### Calculated net spin moment per atom and volume per atom of crystals that contain iron

The table below gives the net spin moment per atom and volume per atom of 8 crystals that contain iron. All values come from PBE calculations carried out in VASP 6.6.1.

```
crystal                net moment per atom (μB)  volume per atom (Å³)
Fe4Pd3 (R-3m)                               1.7                 13.75
MnFe2CoPt8 (Pmm2)                           1.2                 14.63
Sc2Fe2Sn (P4/mbm)                           0.7                 17.93
Ca2Fe3Ge2 (Pmma)                            0.7                 18.88
MgAl4Cd12Fe12 (I-43m)                       0.9                 16.61
CsZnFe12 (Fm-3c)                            2.2                 14.55
Sr2FeP3 (P2_1/c)                            0.0                 22.45
Hf9FeRu4 (P6_3/mmc)                         0.0                 18.75
```

Sr2FeP3 shows the largest volume per atom in the table (22.45 Å³), while Fe4Pd3 shows the smallest (13.75 Å³). On the whole, the net spin moment per atom falls as the volume per atom rises, although the trend admits exceptions. Compare Ca2Fe3Ge2 with Hf9FeRu4. The volume per atom of Ca2Fe3Ge2 is larger (18.88 Å³ against 18.75 Å³), while its net spin moment per atom is larger (0.7 μB against 0.0 μB). MnFe2CoPt8 and CsZnFe12 have nearly the same volume per atom, 14.63 Å³ and 14.55 Å³, yet their net spin moment per atom differs clearly: 1.2 μB against 2.2 μB.